Band gap, surface energy and ionisation energy for films that contain strontium

Calculated band gap, surface energy and ionisation energy for 11 films that contain strontium are given in the table. The calculations used PBEsol as implemented in GPAW 26.7.0.

\begin{tabular}{lrrrrr}
\hline
crystal & crystal structure & film & band gap (eV) & surface energy (J/m²) & ionisation energy (eV) \\
\hline
Sr2Si(010) & Pnma & 10.2 Å & 0.2 & 0.7 & 2.66 \\
SrCaSbI(110) & P4/mmm & 6.6 Å & 0.8 & 0.3 & 3.93 \\
SrCaO2(11-20) & P-6m2 & 8.5 Å & 1.1 & 1.2 & 2.40 \\
Sr2MgH6(10-10) & P-3m1 & 4.7 Å & 1.2 & 0.8 & 2.45 \\
BaSrO4(100) & Pmn2\_1 & 10.1 Å & 2.4 & 0.5 & 3.40 \\
Sr2HfSnO6(100) & I4/m & 5.7 Å & 3.0 & 1.1 & 5.44 \\
Sr2MgB2O6(100) & C2/m & 11.8 Å & 3.5 & 1.0 & 4.49 \\
CsSrCl3(110) & Cmcm & 8.3 Å & 4.8 & 0.3 & 6.86 \\
SrCl2(111) & fluorite & 8.0 Å & 5.3 & 0.2 & 7.23 \\
SrCa2F6(100) & I4/mmm & 3.9 Å & 6.0 & 0.5 & 7.22 \\
SrF2(010) & Pnma & 5.7 Å & 6.2 & 0.6 & 7.42 \\
\hline
\end{tabular}

Of the crystals listed, SrF2(010) has the largest band gap, at 6.2 eV, while Sr2Si(010) has the smallest, at 0.2 eV. As a rule, though not without exceptions, a larger band gap goes together with a higher ionisation energy in this table. Compare SrCaO2(11-20) with Sr2Si(010). The band gap is 1.1 eV for SrCaO2(11-20) and 0.2 eV for Sr2Si(010), so it is larger for SrCaO2(11-20), yet the ionisation energy of SrCaO2(11-20), 2.40 eV, is lower than the 2.66 eV of Sr2Si(010).